**Young's modulus and density for a set of crystals that contain aluminium**

Quantum ESPRESSO was used to compute the Young's modulus and density of 6 crystals that contain aluminium with PBE. The table collects the results.

```json
[
  {"crystal": "AlGa2AsP2 (P3m1)", "Young's modulus (GPa)": 114.9, "density (g/cm³)": 3.853},
  {"crystal": "ScAl3N4 (Pm-3m)", "Young's modulus (GPa)": 432.2, "density (g/cm³)": 4.022},
  {"crystal": "Sc3AlN4 (Pm-3m)", "Young's modulus (GPa)": 377.7, "density (g/cm³)": 4.160},
  {"crystal": "Al2NiRu (Heusler)", "Young's modulus (GPa)": 220.4, "density (g/cm³)": 6.914},
  {"crystal": "Al2NiRh (P4/mmm)", "Young's modulus (GPa)": 202.1, "density (g/cm³)": 6.953},
  {"crystal": "LuAlN2 (P4/mmm)", "Young's modulus (GPa)": 367.3, "density (g/cm³)": 8.442}
]
```

Does the Young's modulus follow the density here? Not in any clear way. The density ranges from 3.853 g/cm³ for AlGa2AsP2 up to 8.442 g/cm³ for LuAlN2.